**Minimum direct gaps of crystals of space group P3m1 that contain phosphorus**

For 10 crystals of space group P3m1 that contain phosphorus we calculated the minimum direct gaps with PBEsol in PySCF 2.15.1, and the table collects those values. We took the structures as relaxed with r2SCAN and then ran the calculations on them. Keep in mind that the mean atomic mass comes from the formula, not from the calculations.

```
crystal,minimum direct gap (eV),mean atomic mass (u)
B3AsP2,2.589,28.22
BaMg2AsP,1.430,58.37
B3P2N,1.087,18.06
AlGeP,1.004,43.53
Al3GaIn2P6,1.035,47.18
CaMg2AsP,1.812,38.92
GaB2PN2,1.191,25.06
SrMg2AsP,1.636,48.43
InB2PN2,0.339,32.57
AlSiP,1.861,28.68
```

So here the mean atomic mass doesn't follow the minimum direct gap in any obvious way. Take the 4 crystals that contain arsenic. Their mean minimum direct gap is 1.867 eV. For the remaining crystals it's 1.086 eV.

For minimum direct gap, the two ends are B3AsP2 at 2.589 eV and InB2PN2 at 0.339 eV. Take CaMg2AsP 1.812 eV, SrMg2AsP 1.636 eV, BaMg2AsP 1.430 eV. Only one element changes, down the group, and the minimum direct gap drops step by step.

Calculations of this kind do not show whether all of these crystals can be made, and some of them exist only on paper.